This table lists the volumes per atom of 9 crystals of three elements, calculated with PBE+D3 in CP2K 2026.2. Unlike the other columns, the mean atomic mass is simply worked out from each formula.

| crystal | structure | mean atomic mass (u) | volume per atom (Å³) |
|---|---|---|---|
| BPO4 | P3_121 | 18 | 9.8 |
| GaAl3N4 | I-42m | 26 | 10.8 |
| LiAgF2 | R-3m | 38 | 12.2 |
| ZnGeN2 | P-6m2 | 42 | 13.5 |
| LiGaAg2 | Heusler | 73 | 15.4 |
| La2InCu2 | P4/mbm | 104 | 23.7 |
| NaLaS2 | I4_1/amd | 57 | 25.3 |
| LiInSe2 | I-42d | 70 | 25.8 |
| Bi6TeSe5 | P3m1 | 148 | 30.8 |

There is a general tendency here: the volume per atom is mostly larger where the mean atomic mass is higher. Compare LiGaAg2 with NaLaS2. Although the mean atomic mass of LiGaAg2 is higher (73 u against 57 u), its volume per atom is smaller, at 15.4 Å³ against 25.3 Å³. Among these, Bi6TeSe5 has the largest volume per atom (30.8 Å³) and BPO4 has the smallest volume per atom (9.8 Å³).